Logged here are 13 crystals of three elements with their density and volume per atom, computed at the r2SCAN level using VASP 6.6.1. Unlike the other columns, the mean atomic mass is not a computed quantity but follows from the formula.

```
crystal	density (g/cm³)	volume per atom (Å³)	mean atomic mass (u)
NaGeI3 (cubic perovskite)	3.9	40.85	95.26
BeHg3Te4 (I-42m)	7.4	31.66	140.15
CaAl2Ge2 (P-3m1)	3.7	21.51	47.86
HfPbO3 (cubic perovskite)	10.3	13.96	86.74
CuSF4 (I4/mcm)	4.0	11.81	28.60
ScPt3Sb (Pm-3m)	10.8	23.11	150.39
MgZn2O3 (P-3m1)	5.9	9.58	33.84
RbKF2 (R-3m)	3.3	20.53	40.64
KY3F10 (Fm-3m)	4.3	13.69	35.41
Ga2PN (R-3m)	5.9	12.94	46.11
YAl3N4 (Imm2)	4.0	11.62	28.23
Ir2SiB2 (I4/mmm)	12.6	11.48	86.83
ZrBrN (P-3m1)	4.3	24.09	61.71
```

Volume per atom and mean atomic mass broadly go together here: a larger volume per atom usually comes with a higher mean atomic mass. Compare RbKF2 and Ir2SiB2. Although RbKF2 has the larger volume per atom (20.53 Å³, with 11.48 Å³ for Ir2SiB2), its mean atomic mass is lower, at 40.64 u against 86.83 u.